## Results for crystals that contain beryllium: minimum direct gaps

The following table lists 14 crystals that contain beryllium together with their minimum direct gaps, values that were obtained from WC calculations carried out in FLEUR MaX-R8.1. The geometries were not relaxed anew here, but taken from an earlier relaxation with PBEsol. The column of mean atomic masses stands apart from the rest, as these values follow from the formula rather than from the calculations.

```
crystal              minimum direct gap (eV)  mean atomic mass (u)
NaBeSb (P6_3/mmc)                       1.58                    51
BeTe (wurtzite)                         2.75                    68
Be5CdSe6 (P3m1)                         1.41                    53
Be2CdHgS4 (P3m1)                        0.86                    57
ZnBeSe2 (P3m1)                          2.17                    58
BeO (P4_2/mnm)                          7.11                    13
BeSe (wurtzite)                         3.96                    44
ZnBeTeSe (R3m)                          1.39                    70
MgBeCd2Te4 (P3m1)                       1.19                    96
BeF2 (P3_121)                           8.67                    16
MgZn2BeTe4 (P3m1)                       1.62                    84
Be2C (antifluorite)                     4.15                    10
BeCd2S3 (P3m1)                          1.47                    55
BeO (wurtzite)                          7.48                    13
```

Within this set, BeF2 has the largest minimum direct gap, at 8.67 eV, whereas Be2CdHgS4 has the smallest minimum direct gap, at 0.86 eV. The minimum direct gap and the mean atomic mass tend to run in opposite directions here: a larger minimum direct gap usually goes together with a lower mean atomic mass.

The comparison between BeTe and Be5CdSe6 does not fit this picture. The minimum direct gap of BeTe is 2.75 eV, larger than the 1.41 eV of Be5CdSe6, but the mean atomic mass of BeTe is higher, at 68 u compared with 53 u. Likewise, MgZn2BeTe4 has a larger minimum direct gap than Be2CdHgS4, with 1.62 eV as opposed to 0.86 eV, but its mean atomic mass is higher: 84 u for MgZn2BeTe4 and 57 u for Be2CdHgS4. For the 4 crystals that contain cadmium, the minimum direct gap averages 1.23 eV, whereas for the remaining crystals it averages 4.09 eV.